We calculated the outward shift of the neighbours, defect formation energy and maximum atomic spin moment of 15 tin vacancies. The method was PBEsol, and the program was VASP.

```
crystal    crystal structure                                                               defect  mean outward shift of neighbours (Å)  defect formation energy (eV)  max. spin moment of an atom (μB)
Zn2SnO4               spinel                                         Sn vacancy, cell of 27 atoms                                 0.210                         8.794                              0.58
HfSn3O8                 Cmmm                           Sn vacancy (site 2 of 2), cell of 23 atoms                                 0.142                        11.796                              0.60
Co3Sn2S2                R-3m                           Sn vacancy (8-fold site), cell of 27 atoms                                 0.067                         2.100                              0.00
HfSnO4                  Cmmm  Sn vacancy, +3% biaxial strain in the (001) plane, cell of 23 atoms                                 0.222                        11.917                              0.64
Sn3N4                  Fd-3m                           Sn vacancy (4-fold site), cell of 27 atoms                                 0.134                         8.065                              0.52
CdSnO3                  C2/m                                         Sn vacancy, cell of 29 atoms                                 0.071                        10.336                              0.80
Zn2Sn3O8              P6_3mc                                         Sn vacancy, cell of 25 atoms                                 0.114                        10.161                              0.64
Si3Sn3N8                  C2                           Sn vacancy (site 2 of 2), cell of 27 atoms                                -0.097                         7.852                              0.50
MnAuSn          half-Heusler                                         Sn vacancy, cell of 23 atoms                                -0.032                         2.787                              4.05
GeSnO4                Pmn2_1                                         Sn vacancy, cell of 23 atoms                                 0.036                        11.633                              0.56
Mg2SiSnN4                I-4                                         Sn vacancy, cell of 31 atoms                                 0.251                         7.686                              0.52
SnO2                I4_1/amd                                         Sn vacancy, cell of 29 atoms                                 0.224                        12.289                              0.48
GeSn3O8                 Pmmm                           Sn vacancy (site 3 of 3), cell of 23 atoms                                 0.024                        12.325                              0.43
SiGeSn2O8                I-4                           Sn vacancy (8-fold site), cell of 23 atoms                                 0.110                        11.207                              0.45
K4SnTe4                P-43m                                         Sn vacancy, cell of 35 atoms                                 0.524                         3.445                              0.32
```

Of all crystals listed, the Sn vacancy in K4SnTe4 has the largest outward shift of the neighbours (0.524 Å). The Sn vacancy in Si3Sn3N8 has the smallest outward shift of the neighbours (-0.097 Å). The data give no sign of a systematic connection between outward shift of the neighbours and maximum atomic spin moment. The defect energies refer to neutral defects. Atoms are taken from or given to the pure elements.